Computed effective electron mass, density and mean nearest-neighbour distance for crystals of space group P6_3/mmc

Listed below are effective electron mass, density and mean nearest-neighbour distance of 7 crystals of space group P6_3/mmc. Every value was calculated with PBE+D3(BJ) using CP2K.

| crystal | electron mass (mₑ) | density (g/cm³) | mean nearest-neighbour distance (Å) |
|---|---|---|---|
| SiO2 | 0.97 | 1.929 | 1.6133 |
| SiC | 0.42 | 2.126 | 1.7783 |
| GeC | 0.48 | 4.002 | 1.8642 |
| AlInS3 | 0.15 | 3.849 | 2.4167 |
| GaSe | 0.10 | 4.975 | 2.4650 |
| Na3Sb | 0.06 | 2.770 | 3.0852 |
| K3Sb | 0.12 | 2.360 | 3.5107 |

Of the crystals in the table, K3Sb has the largest mean nearest-neighbour distance, 3.5107 Å, and SiO2 the smallest mean nearest-neighbour distance, 1.6133 Å. In most cases, the effective electron mass is smaller where the mean nearest-neighbour distance is larger. GeC runs against this: its mean nearest-neighbour distance is larger than that of SiC (1.8642 Å against 1.7783 Å), yet its effective electron mass, 0.48 mₑ, is larger than the 0.42 mₑ of SiC.